What follows is a table of electron affinity and minimum direct gap for 17 films with (010) faces that contain nitrogen, computed with HSE06@PBE in GPAW. For the structures themselves, a prior relaxation with r2SCAN was used.

<table>
<tr><th>crystal</th><th>crystal structure</th><th>film</th><th>electron affinity (eV)</th><th>minimum direct gap (eV)</th></tr>
<tr><td>KSeCN(010)</td><td>Pbcm</td><td>10.0 Å</td><td>1.616</td><td>4.625</td></tr>
<tr><td>BaCSNCl(010)</td><td>P2_1/m</td><td>4.6 Å</td><td>1.812</td><td>5.368</td></tr>
<tr><td>MgSiN2(010)</td><td>Pna2_1</td><td>9.7 Å</td><td>2.133</td><td>4.479</td></tr>
<tr><td>Na3PN2O6(010)</td><td>Imm2</td><td>10.5 Å</td><td>2.298</td><td>4.217</td></tr>
<tr><td>AlB2N3(010)</td><td>Cc</td><td>12.1 Å</td><td>2.356</td><td>3.866</td></tr>
<tr><td>CaLiN(010)</td><td>Pnma</td><td>5.4 Å</td><td>2.529</td><td>1.556</td></tr>
<tr><td>AlBN2(010)</td><td>Cm</td><td>6.7 Å</td><td>2.548</td><td>3.320</td></tr>
<tr><td>GaAlN2(010)</td><td>Cm</td><td>7.9 Å</td><td>3.101</td><td>3.467</td></tr>
<tr><td>Si2N2O(010)</td><td>Cmc2_1</td><td>5.5 Å</td><td>3.154</td><td>4.246</td></tr>
<tr><td>Al2PN(010)</td><td>Cm</td><td>5.2 Å</td><td>3.451</td><td>2.919</td></tr>
<tr><td>GeSnN2(010)</td><td>Ima2</td><td>11.5 Å</td><td>3.474</td><td>1.656</td></tr>
<tr><td>AlGa3P2N2(010)</td><td>Cm</td><td>8.8 Å</td><td>3.652</td><td>2.451</td></tr>
<tr><td>NaNO2(010)</td><td>Imm2</td><td>10.8 Å</td><td>3.662</td><td>3.953</td></tr>
<tr><td>Al3AsPN(010)</td><td>Imm2</td><td>7.4 Å</td><td>3.687</td><td>1.520</td></tr>
<tr><td>YGaIn2N4(010)</td><td>Cm</td><td>5.4 Å</td><td>3.718</td><td>1.507</td></tr>
<tr><td>InAlN2(010)</td><td>Cm</td><td>8.3 Å</td><td>3.967</td><td>2.117</td></tr>
<tr><td>Ge2SnN4(010)</td><td>P2_1/m</td><td>8.0 Å</td><td>5.318</td><td>1.262</td></tr>
</table>

The largest electron affinity in the table belongs to Ge2SnN4(010) at 5.318 eV, and the smallest to KSeCN(010) at 1.616 eV. By and large, the minimum direct gap is smaller for crystals whose electron affinity is larger.

Not every crystal follows the trend. For NaNO2(010) the electron affinity is 3.662 eV, larger than the 2.529 eV of CaLiN(010), and still its minimum direct gap (3.953 eV) is larger than that of CaLiN(010) (1.556 eV). CaLiN(010) and AlBN2(010) have nearly the same electron affinity (2.529 eV and 2.548 eV), yet their minimum direct gap differs clearly, 1.556 eV against 3.320 eV.